# Table of minimum direct gap, effective electron mass and lattice parameter a for crystals of space group R3m that contain phosphorus

We calculated the minimum direct gap, effective electron mass and lattice parameter a of 11 crystals of space group R3m that contain phosphorus with PBE+D3(BJ) in CP2K 2026.2. The results are collected in the table below.

```json
[
  {"crystal": "LuAgPF", "minimum direct gap (eV)": 0.8, "electron mass (mₑ)": 1.13, "a (Å)": 4.1305},
  {"crystal": "Al5As3P2", "minimum direct gap (eV)": 2.2, "electron mass (mₑ)": 0.35, "a (Å)": 3.9510},
  {"crystal": "AlGa3P4", "minimum direct gap (eV)": 1.8, "electron mass (mₑ)": 0.34, "a (Å)": 3.8603},
  {"crystal": "Al5SbAs2P2", "minimum direct gap (eV)": 0.8, "electron mass (mₑ)": 0.33, "a (Å)": 4.0154},
  {"crystal": "Al4AsP3", "minimum direct gap (eV)": 2.3, "electron mass (mₑ)": 0.33, "a (Å)": 3.8951},
  {"crystal": "GaAlP2", "minimum direct gap (eV)": 1.9, "electron mass (mₑ)": 0.32, "a (Å)": 3.8578},
  {"crystal": "Al2SbP", "minimum direct gap (eV)": 0.4, "electron mass (mₑ)": 0.17, "a (Å)": 4.0923},
  {"crystal": "Al5Sb3AsP", "minimum direct gap (eV)": 0.4, "electron mass (mₑ)": 0.13, "a (Å)": 4.1851},
  {"crystal": "AlGa2In2P5", "minimum direct gap (eV)": 0.9, "electron mass (mₑ)": 0.10, "a (Å)": 3.9851},
  {"crystal": "Ga3InP4", "minimum direct gap (eV)": 1.0, "electron mass (mₑ)": 0.10, "a (Å)": 3.9363},
  {"crystal": "GaInP2", "minimum direct gap (eV)": 0.6, "electron mass (mₑ)": 0.07, "a (Å)": 4.0150}
]
```

The 3 crystals that contain antimony have a mean minimum direct gap of 0.5 eV. The mean for the other crystals is 1.4 eV. Crystals with a larger lattice parameter a mostly have a smaller minimum direct gap. This is a tendency, not a strict rule. The tendency does not hold for Al5As3P2 and AlGa3P4. For Al5As3P2, the lattice parameter a is 3.9510 Å and the minimum direct gap is 2.2 eV. For AlGa3P4, they are 3.8603 Å and 1.8 eV. So Al5As3P2 has the larger lattice parameter a but the larger minimum direct gap. Likewise, Al4AsP3 does not follow the tendency when set against GaAlP2. With 3.8951 Å, Al4AsP3 has the larger lattice parameter a, while GaAlP2 has 3.8578 Å. The minimum direct gap of Al4AsP3, however, is larger: 2.3 eV, where GaAlP2 has 1.9 eV.

This type of calculation does not establish that all of these crystals can be made, and some of them have never existed outside calculations.